# Computed lattice parameter a and density for crystals with the zinc-blende structure

Listed below are 7 crystals with the zinc-blende structure with their lattice parameter a and density, each worked out in VASP 6.6.1 with PBE+TS.

| crystal | a (Å) | density (g/cm³) |
|---|---|---|
| HgTe | 6.55 | 7.8 |
| HgS | 5.93 | 7.4 |
| BN | 3.60 | 3.5 |
| HgSe | 6.18 | 7.8 |
| InAs | 6.12 | 5.5 |
| BeTe | 5.64 | 5.1 |
| GaAs | 5.72 | 5.1 |

If you sort the crystals by lattice parameter a, the density generally climbs along with it, if not at every single step. Not all crystals follow this pattern. The lattice parameter a is larger for InAs (6.12 Å) than for HgS (5.93 Å), whereas the density of InAs (5.5 g/cm³) is lower than that of HgS (7.4 g/cm³). On average, the density is 7.7 g/cm³ for the 3 crystals that contain mercury and 4.8 g/cm³ for the rest.